The table lists the volume per atom and density of 9 crystals that contain yttrium, calculated with SevenNet-0 in SevenNet. No calculation is required for the mean atomic mass, which is fixed by the formula.

| crystal | volume per atom (Å³) | density (g/cm³) | mean atomic mass (u) |
|---|---|---|---|
| YSn3 (Fm-3m) | 27.2 | 6.78 | 111.26 |
| LiY3Cd2Pd2 (R-3m) | 24.1 | 6.14 | 88.91 |
| YZn2 (P6_3/mmc) | 19.4 | 6.26 | 73.22 |
| Y3Ni6Si2 (Im-3m) | 15.4 | 6.62 | 61.37 |
| YP (rock salt) | 22.9 | 4.35 | 59.94 |
| Lu2YAlO6 (I4/m) | 12.1 | 7.69 | 56.18 |
| YO (rock salt) | 14.4 | 6.07 | 52.45 |
| GdY3Sc4O12 (Pm) | 12.6 | 5.23 | 39.79 |
| YScO3 (cubic perovskite) | 13.0 | 4.64 | 36.37 |

Crystals with a higher mean atomic mass tend to have a larger volume per atom as well. Against this tendency, the volume per atom of Lu2YAlO6 (12.1 Å³) is smaller than that of YScO3 (13.0 Å³), even though the mean atomic mass of Lu2YAlO6 (56.18 u) is higher than that of YScO3 (36.37 u). When the table is divided into the 4 crystals that contain oxygen and the rest, mean values of the volume per atom of 13.0 Å³ and 21.8 Å³ are found. The largest volume per atom in the table is found for YSn3 (27.2 Å³), the smallest for Lu2YAlO6 (12.1 Å³).